For 9 crystals of space group P3m1, the table gives the formation energy, density, maximum zone-centre phonon frequency without LO shift and volume per atom as calculated with PET-MAD-S 1.6 in UPET.

| crystal | formation energy (eV/atom) | density (g/cm³) | max. phonon at Γ, no LO shift (cm⁻¹) | volume per atom (Å³) |
|---|---|---|---|---|
| GeSnC4 | 1.144 | 5.80 | 1176.41 | 11.416 |
| Zr3Ge4Sn | 0.002 | 5.28 | 267.07 | 26.849 |
| Cu6SeS5 | -0.282 | 4.98 | 435.16 | 17.255 |
| AlGaIn4N6 | -0.382 | 6.34 | 774.63 | 13.964 |
| ZnPbTeSe | -0.504 | 5.89 | 183.56 | 33.762 |
| Zn3Hg3Se2S4 | -0.560 | 6.30 | 319.33 | 23.819 |
| ScGaIn2N4 | -0.653 | 5.83 | 667.42 | 14.247 |
| MgHgSe2 | -0.851 | 5.66 | 271.70 | 28.076 |
| Al3GaB2N6 | -1.064 | 3.89 | 1190.05 | 9.123 |

- The largest volume per atom in the table belongs to ZnPbTeSe, the smallest volume per atom to Al3GaB2N6.
- As a tendency, the maximum zone-centre phonon frequency without LO shift is lower in those crystals whose volume per atom is larger.
- The tendency does not hold for MgHgSe2 and Zr3Ge4Sn. Although MgHgSe2 has a larger volume per atom (28.076 Å³, compared with 26.849 Å³), its maximum zone-centre phonon frequency without LO shift is higher: 271.70 cm⁻¹ against 267.07 cm⁻¹.
- A mean volume per atom of 12.445 Å³ is found for the 3 crystals that contain gallium, compared with 23.529 Å³ for the rest.